The table gives the lattice parameter a and density calculated for 6 crystals of space group P6/mmm that contain germanium. The calculations were performed with the unnamed plane-wave code at the PBE level. The mean atomic mass was obtained from the formula and not from the calculations.

| crystal | a (Å) | density (g/cm³) | mean atomic mass (u) |
|---|---|---|---|
| CdCo6Ge6 | 5.102 | 8.6 | 69.37 |
| ZrCo6Ge6 | 5.067 | 8.5 | 67.74 |
| MgCo6Ge6 | 5.067 | 7.9 | 62.59 |
| TiCo6Ge6 | 5.033 | 8.2 | 64.40 |
| NbFe6Ge6 | 5.024 | 8.1 | 66.44 |
| TiGe2 | 4.668 | 6.4 | 64.38 |

Among the crystals considered, CdCo6Ge6 has the largest lattice parameter a, at 5.102 Å, while the smallest lattice parameter a, 4.668 Å, is obtained for TiGe2. A higher density is generally accompanied by a larger lattice parameter a, although the trend is not strict. Contrary to this tendency, TiCo6Ge6 has a higher density than MgCo6Ge6 (8.2 g/cm³ against 7.9 g/cm³), while its lattice parameter a is smaller (5.033 Å against 5.067 Å). As is common for PBE, the calculated volumes tend to be slightly too large and the densities slightly too low.